**Maximum atomic spin moment and maximum gap near the Fermi level across point defects in crystals that contain nitrogen**

Here are 8 point defects in crystals that contain nitrogen with their maximum atomic spin moment and maximum gap near the Fermi level. The values come from HSE03 calculations run in the unnamed code. The structures themselves come from an earlier relaxation with PBE, not with the method used here.

```
crystal      crystal structure                                      defect  max. spin moment of an atom (μB)  max. gap near the Fermi level (eV)
Y2Al2GaInN6                 P1                                    16.7% Ti                              0.61                                 2.9
Ge2SiN4                     Cc  Ge vacancy (site 2 of 2), cell of 27 atoms                              0.58                                 1.4
YSc2Al2InN6                 P1                                     8.33% C                              0.41                                 1.7
ScAlInN3                    Cc                  Zn-doped, cell of 36 atoms                              0.39                                 2.3
Si3Ge3N8                    Pm                                    8.33% Al                              0.34                                 3.9
AlGa2N3                 P6_3mc                  Pb-doped, cell of 36 atoms                              0.21                                 1.4
BaCa3Zn2N4                Amm2                   C-doped, cell of 30 atoms                              0.20                                 0.6
ZnAl6SiN8                   Pm   N vacancy (site 6 of 6), cell of 31 atoms                              0.08                                 2.4
```

In this set, knowing the maximum atomic spin moment doesn't tell you much about the maximum gap near the Fermi level.